# Distance to the site's neighbours and change in volume per atom of point defects in crystals that contain tellurium

Here we look at 11 point defects in crystals that contain tellurium. Their distance to the site's neighbours and change in volume per atom were calculated with PBE in VASP and are given in the table.

| crystal | crystal structure | defect | mean distance to neighbours (Å) | change in volume (%) |
|---|---|---|---|---|
| Sc2GeTe4 | I-4m2 | 10% Pb | 3.181 | 2.34 |
| GeSb2Te4 | R-3m | Bi-doped, cell of 28 atoms | 3.147 | 2.19 |
| InPbTe2 | R-3m | Zn-doped, cell of 28 atoms | 2.975 | -1.80 |
| Cd5HgTe4Se2 | P3m1 | Cl-doped, cell of 36 atoms | 2.934 | 1.45 |
| Cd5HgTe3S3 | P3m1 | 11.1% Bi | 2.870 | 0.31 |
| RbCuTe | P4/nmm | 12.5% Zn, +1% biaxial strain in the (001) plane | 2.803 | 0.22 |
| CsCaYTe3 | Cmcm | S-doped, cell of 36 atoms | 2.777 | -1.52 |
| ZnTe | I-4m2 | 25% Cl, +1.2% biaxial strain in the (001) plane | 2.679 | 0.12 |
| ReTeS | F-43m | 12.5% As | 2.497 | 0.09 |
| Li2ZrTeO6 | R3 | Mn-doped, cell of 40 atoms | 2.054 | 2.53 |
| Ba2CuTeO2 | P4/mmm | Fe-doped, cell of 24 atoms | 1.891 | 0.60 |

Mn-doped Li2ZrTeO6 has the largest change in volume per atom here, 2.53 %, while Zn-doped InPbTe2 has the smallest change in volume per atom, -1.80 %. Sorting by distance to the site's neighbours leaves the change in volume per atom without a clear pattern. A similar distance to the site's neighbours does not mean a similar change in volume per atom: RbCuTe with 12.5% Zn has 2.803 Å and S-doped CsCaYTe3 has 2.777 Å, but their changes in volume per atom are 0.22 % and -1.52 %.